Density and mean nearest-neighbour distance for a set of crystals of space group P6_3/mmc

This table holds calculated density and mean nearest-neighbour distance for 9 crystals of space group P6_3/mmc. The method is r2SCAN+D3(BJ), the program VASP 6.6.1.

```
crystal  density (g/cm³)  mean nearest-neighbour distance (Å)
BaAgBi              7.71                               3.1319
InGeP               5.51                               2.7266
ZrSe2               5.39                               2.7092
ZrS2                3.80                               2.5820
GaTe                5.39                               2.5451
WS2                 7.64                               2.4050
BiF5                4.97                               1.9758
LiC                 1.42                               1.9665
SiC                 2.06                               1.7732
```

The density mostly rises with the mean nearest-neighbour distance: a larger mean nearest-neighbour distance tends to mean a higher density. Compare ZrSe2 with WS2: mean nearest-neighbour distance 2.7092 Å against 2.4050 Å, density 5.39 g/cm³ against 7.64 g/cm³. The mean nearest-neighbour distance of ZrSe2 is larger, and still its density is lower. The density ranges from 1.42 g/cm³ for LiC to 7.71 g/cm³ for BaAgBi. BiF5 and LiC have nearly the same mean nearest-neighbour distance, 1.9758 Å and 1.9665 Å, but clearly different densities, 4.97 g/cm³ and 1.42 g/cm³.